**Calculated maximum shift of a host atom and maximum gap near the Fermi level for gallium interstitials**

The rows hold 9 gallium interstitials. Their maximum shift of a host atom and maximum gap near the Fermi level are calculated values, obtained with PBEsol in GPAW.

| crystal | crystal structure | defect | max. shift of a host atom (Å) | max. gap near the Fermi level (eV) |
|---|---|---|---|---|
| GaCuS2 | I-42d | Ga interstitial, cell of 33 atoms | 0.900 | 0.63 |
| Ga2TeS2 | I4_1md | Ga interstitial, cell of 31 atoms | 0.703 | 0.75 |
| Ga3AlAs4 | R3m | Ga interstitial, cell of 33 atoms | 0.267 | 0.33 |
| Ga2CS | Cm | Ga interstitial, +3.6% biaxial strain in the (10-10) plane, cell of 33 atoms | 0.209 | 0.44 |
| Zn2GaCuSe4 | I-42m | Ga interstitial, cell of 33 atoms | 0.200 | 0.40 |
| GaCuTe2 | I-42d | Ga interstitial, cell of 33 atoms | 0.171 | 0.32 |
| Al2GaAs3 | I-4m2 | Ga interstitial, cell of 31 atoms | 0.165 | 1.20 |
| GaAlAs2 | Cm | Ga interstitial, cell of 37 atoms | 0.154 | 0.39 |
| GaAs | wurtzite | Ga interstitial, cell of 37 atoms | 0.123 | 0.41 |

Here the maximum gap near the Fermi level of a crystal does not help to predict its maximum shift of a host atom. No crystal in the table exceeds the Ga interstitial in Al2GaAs3 in maximum gap near the Fermi level, at 1.20 eV. None falls below the Ga interstitial in GaCuTe2, at 0.32 eV.